Surface energy, mean nearest-neighbour distance and band gap of films that contain gallium

Here are 9 films that contain gallium with their surface energy, mean nearest-neighbour distance and band gap, all calculated with r2SCAN in GPAW 26.7.0.

| crystal | crystal structure | film | surface energy (J/m²) | mean nearest-neighbour distance (Å) | band gap (eV) |
|---|---|---|---|---|---|
| GaIn2Sb2As(11-20) | P3m1 | 8.8 Å | 0.5 | 2.6402 | 1.00 |
| Ga2BAs3(11-20) | P3m1 | 7.7 Å | 0.5 | 2.2399 | 1.03 |
| Ga2SeS(100) | Pmn2_1 | 9.3 Å | 0.6 | 2.3219 | 1.43 |
| ZnGa2S4(101) | I-42m | 9.3 Å | 0.6 | 2.2322 | 2.47 |
| AlGa2As3(010) | Imm2 | 18.1 Å | 0.7 | 2.4456 | 1.22 |
| Ga2Au(111) | antifluorite | 10.5 Å | 0.8 | 2.6398 | 0.00 |
| GaAlAs2(11-20) | R3m | 6.0 Å | 0.8 | 2.4418 | 0.62 |
| LuGa3(111) | Cu3Au type | 4.8 Å | 1.1 | 2.6717 | 0.00 |
| Ga2Cu(001) | P4/mmm | 17.3 Å | 1.1 | 2.5692 | 0.00 |

As a rule, though not a strict one, a crystal with a larger band gap has a smaller mean nearest-neighbour distance. GaIn2Sb2As(11-20) and Ga2Cu(001) go against this: GaIn2Sb2As(11-20) has the larger band gap (1.00 eV against 0.00 eV), yet its mean nearest-neighbour distance is larger, 2.6402 Å against 2.5692 Å.